This entry collects the maximum gap near the Fermi level and distance to the site's neighbours of 19 gallium-doped crystals. All values come from GFN1-xTB calculations run in tblite 0.8.0.

```json
[
  {"crystal": "SiGe2", "crystal structure": "P3m1", "defect": "Ga-doped, +4.5% biaxial strain in the (0001) plane, cell of 24 atoms", "max. gap near the Fermi level (eV)": 0.21, "mean distance to neighbours (Å)": 2.56},
  {"crystal": "Si3Ge7", "crystal structure": "R3m", "defect": "Ga-doped, cell of 30 atoms", "max. gap near the Fermi level (eV)": 0.29, "mean distance to neighbours (Å)": 2.55},
  {"crystal": "Si7Ge3", "crystal structure": "R3m", "defect": "Ga-doped, cell of 30 atoms", "max. gap near the Fermi level (eV)": 0.31, "mean distance to neighbours (Å)": 2.53},
  {"crystal": "Mo2SeS3", "crystal structure": "R3m", "defect": "Ga-doped, cell of 24 atoms", "max. gap near the Fermi level (eV)": 0.55, "mean distance to neighbours (Å)": 2.49},
  {"crystal": "B2PN", "crystal structure": "R3m", "defect": "Ga-doped, cell of 52 atoms", "max. gap near the Fermi level (eV)": 0.70, "mean distance to neighbours (Å)": 1.86},
  {"crystal": "GeSiC2", "crystal structure": "R3m", "defect": "Ga-doped, cell of 28 atoms", "max. gap near the Fermi level (eV)": 0.71, "mean distance to neighbours (Å)": 2.12},
  {"crystal": "BAs", "crystal structure": "zinc blende", "defect": "Ga-doped, cell of 32 atoms", "max. gap near the Fermi level (eV)": 0.97, "mean distance to neighbours (Å)": 2.29},
  {"crystal": "Si2GeC3", "crystal structure": "P3m1", "defect": "Ga-doped, cell of 24 atoms", "max. gap near the Fermi level (eV)": 1.23, "mean distance to neighbours (Å)": 2.10},
  {"crystal": "Si3PbC4", "crystal structure": "P3m1", "defect": "Ga-doped, cell of 32 atoms", "max. gap near the Fermi level (eV)": 1.38, "mean distance to neighbours (Å)": 2.07},
  {"crystal": "TiO2", "crystal structure": "P4_2/mnm", "defect": "Ga-doped, +1.2% biaxial strain in the (001) plane, cell of 24 atoms", "max. gap near the Fermi level (eV)": 1.73, "mean distance to neighbours (Å)": 2.01},
  {"crystal": "Si5PbC6", "crystal structure": "Cm", "defect": "Ga-doped, cell of 24 atoms", "max. gap near the Fermi level (eV)": 1.84, "mean distance to neighbours (Å)": 2.11},
  {"crystal": "Si4GeC5", "crystal structure": "P3m1", "defect": "Ga-doped, cell of 40 atoms", "max. gap near the Fermi level (eV)": 2.10, "mean distance to neighbours (Å)": 2.08},
  {"crystal": "BP", "crystal structure": "wurtzite", "defect": "Ga-doped, cell of 36 atoms", "max. gap near the Fermi level (eV)": 2.20, "mean distance to neighbours (Å)": 2.26},
  {"crystal": "SiC", "crystal structure": "wurtzite", "defect": "Ga-doped, −0.75% biaxial strain in the (0001) plane, cell of 36 atoms", "max. gap near the Fermi level (eV)": 2.21, "mean distance to neighbours (Å)": 2.05},
  {"crystal": "GeC", "crystal structure": "P3m1", "defect": "Ga-doped, cell of 30 atoms", "max. gap near the Fermi level (eV)": 2.90, "mean distance to neighbours (Å)": 2.07},
  {"crystal": "Si2GeN4", "crystal structure": "Cc", "defect": "Ga-doped, cell of 28 atoms", "max. gap near the Fermi level (eV)": 3.47, "mean distance to neighbours (Å)": 1.97},
  {"crystal": "C", "crystal structure": "I4_1/amd", "defect": "Ga-doped, −1% biaxial strain in the (001) plane, cell of 32 atoms", "max. gap near the Fermi level (eV)": 4.88, "mean distance to neighbours (Å)": 1.83},
  {"crystal": "SiN2", "crystal structure": "Pa-3", "defect": "Ga-doped, cell of 24 atoms", "max. gap near the Fermi level (eV)": 5.18, "mean distance to neighbours (Å)": 2.06},
  {"crystal": "BN", "crystal structure": "wurtzite", "defect": "Ga-doped, cell of 72 atoms", "max. gap near the Fermi level (eV)": 8.90, "mean distance to neighbours (Å)": 1.80}
]
```

No crystal here exceeds Ga-doped BN in maximum gap near the Fermi level, and none falls below Ga-doped SiGe2, whose value of 0.21 eV compares with 8.90 eV for Ga-doped BN. There is a broad tendency for the distance to the site's neighbours to move opposite to the maximum gap near the Fermi level, so that a larger maximum gap near the Fermi level mostly comes with a smaller distance to the site's neighbours. Among the crystals that break the pattern are Ga-doped BP and Ga-doped B2PN, where a larger maximum gap near the Fermi level for Ga-doped BP (2.20 eV against 0.70 eV) goes with a larger distance to the site's neighbours (2.26 Å against 1.86 Å).